The 10 crystals of space group P6_3mc that contain carbon in the table were treated with G0W0@PBE in VASP, and their band gaps are given as calculated. The crystal structures had been relaxed beforehand with PBEsol. The column of mean atomic mass is fixed by the composition and does not depend on the calculations.

| crystal | mean atomic mass (u) | band gap (eV) |
|---|---|---|
| LiCSN | 16 | 7.14 |
| CuCSN | 30 | 3.15 |
| AlGaCO | 31 | 1.73 |
| GeSiC2 | 31 | 3.06 |
| GeC | 42 | 2.87 |
| VInC2 | 47 | 0.87 |
| HfSiC2 | 58 | 1.41 |
| AuCSN | 64 | 1.90 |
| SiPbC2 | 65 | 1.34 |
| SnC | 65 | 1.36 |

LiCSN has the largest band gap in the table, at 7.14 eV, and VInC2 the smallest, at 0.87 eV. The mean atomic mass broadly decreases as the band gap increases across the table. Compared with VInC2, AuCSN has a larger band gap (1.90 eV against 0.87 eV) but a higher mean atomic mass (64 u against 47 u), contrary to the trend. Of the crystals listed, 3 contain sulfur. Their band gap averages 4.06 eV, that of the others 1.81 eV.